The table below gives the mean nearest-neighbour distance, minimum optical phonon frequency and bulk modulus of 11 crystals that contain phosphorus, which I calculated with PBEsol in the unnamed code.

```
crystal	mean nearest-neighbour distance (Å)	min. optical phonon at Γ (cm⁻¹)	bulk modulus (GPa)
In5As4P (I-4)	2.5938	58.8	58
BaCd2P2 (P-3m1)	2.7512	67.9	58
Cd2Sn2AsP3 (C2)	2.5395	50.9	62
Al2In4As5P (P3m1)	2.5190	29.5	62
In2TlP3 (P3m1)	2.5543	37.6	62
Ga2In3As3P2 (R3m)	2.4899	34.3	64
Ca4P2O (I4/mmm)	2.5038	103.0	66
Al6SbP5 (P3m1)	2.3934	41.4	79
ZnGeP2 (I-42d)	2.3362	93.2	83
AlGa4P5 (R3m)	2.3564	56.1	85
Al4GaP5 (R3m)	2.3650	63.1	87
```

On the whole, the mean nearest-neighbour distance falls as the bulk modulus rises, though not for every pair. Al4GaP5 goes against this. Its bulk modulus is higher than that of ZnGeP2 (87 GPa against 83 GPa), yet its mean nearest-neighbour distance is larger (2.3650 Å against 2.3362 Å).